Here are 9 films that contain tantalum. The columns show surface energy and density of states near the Fermi level. These are calculated values. The method is r2SCAN, and the program is GPAW 26.7.0.

```
crystal        crystal structure    film  surface energy (J/m²)  DOS within 0.2 eV of the Fermi level (states/eV per atom)
Ta2CN(11-20)                P3m1   9.7 Å                   1.61                                                        0.4
HfTaB2(110)               P4/mmm   9.3 Å                   2.26                                                        0.5
TaWMoSi6(100)               Fmm2   6.8 Å                   2.29                                                        0.7
HfTa2Si6(001)               C222   6.6 Å                   2.45                                                        0.7
Ta3Si5Ge(001)                 C2  13.2 Å                   2.47                                                        0.5
Ta2W2Mo3(110)               C2/m  13.1 Å                   3.43                                                        0.6
Ta2MoCN2(010)               Amm2   9.1 Å                   3.58                                                        0.5
TaW(100)                    Cmmm   9.6 Å                   3.70                                                        1.2
HfTaC2(11-20)               R-3m   9.6 Å                   3.70                                                        0.4
```

In this set, the density of states near the Fermi level does not follow the surface energy in any clear way.